A look at band gaps in crystals of space group P2/c that contain oxygen

Calculations with mBJ, run in VASP 6.6.1, supplied the band gaps of the 11 crystals of space group P2/c that contain oxygen collected in the table below. The structures themselves were not optimized in this step but had already been relaxed with PBEsol. One column stands apart: the mean atomic mass is read off the formula, not obtained from the calculations.

| crystal | band gap (eV) | mean atomic mass (u) |
|---|---|---|
| LuTaO4 | 5.3 | 70.0 |
| TaInO4 | 5.2 | 60.0 |
| YTaO4 | 5.2 | 55.6 |
| HfGeO4 | 5.5 | 52.5 |
| HfTiO4 | 4.0 | 48.4 |
| ScTaO4 | 5.2 | 48.3 |
| MgWO4 | 4.4 | 45.4 |
| TaAlO4 | 5.0 | 45.3 |
| YNbO4 | 4.2 | 41.0 |
| ZrGeO4 | 4.7 | 38.0 |
| ZrTiO4 | 3.8 | 33.8 |

There is a general trend linking the two properties. Crystals whose mean atomic mass is higher mostly have a band gap that is larger too. The comparison between HfTiO4 and TaAlO4 breaks the pattern. The mean atomic mass is 48.4 u for HfTiO4 and 45.3 u for TaAlO4, but the band gap of HfTiO4, 4.0 eV, is smaller than the 5.0 eV found for TaAlO4.